What follows is a table of minimum direct gaps for 12 crystals of space group P3m1 that contain nitrogen, computed with HSEsol in VASP. Before these runs, all structures were relaxed with PBE. Unlike the other columns, the mean atomic mass follows from the formula alone.

\begin{tabular}{lrr}
\hline
crystal & mean atomic mass (u) & minimum direct gap (eV) \\
\hline
GaAl3N4 & 26 & 4.473 \\
ScAlN2 & 25 & 4.454 \\
GaAlN2 & 31 & 3.969 \\
ScGaN2 & 36 & 3.269 \\
Sc2AlInN4 & 36 & 2.647 \\
YScAlN3 & 34 & 2.605 \\
Al2GaInN4 & 37 & 2.269 \\
Y3GaN4 & 49 & 2.134 \\
GaInBN3 & 40 & 1.832 \\
ScAlIn2N4 & 45 & 1.815 \\
TiCdSbN & 74 & 1.379 \\
MgSnN2 & 43 & 0.539 \\
\hline
\end{tabular}

For MgSnN2 the minimum direct gap is 0.539 eV, the smallest in the set, whereas GaAl3N4 reaches 4.473 eV, the largest. There is a tendency for mean atomic mass and minimum direct gap to move in opposite directions: where the mean atomic mass is higher, the minimum direct gap is usually smaller. Y3GaN4 goes against this: its mean atomic mass is higher than that of MgSnN2 (49 u against 43 u), yet its minimum direct gap is larger, 2.134 eV against 0.539 eV. Splitting the table, the 7 crystals that contain aluminium average 3.176 eV in minimum direct gap, and the others 1.831 eV.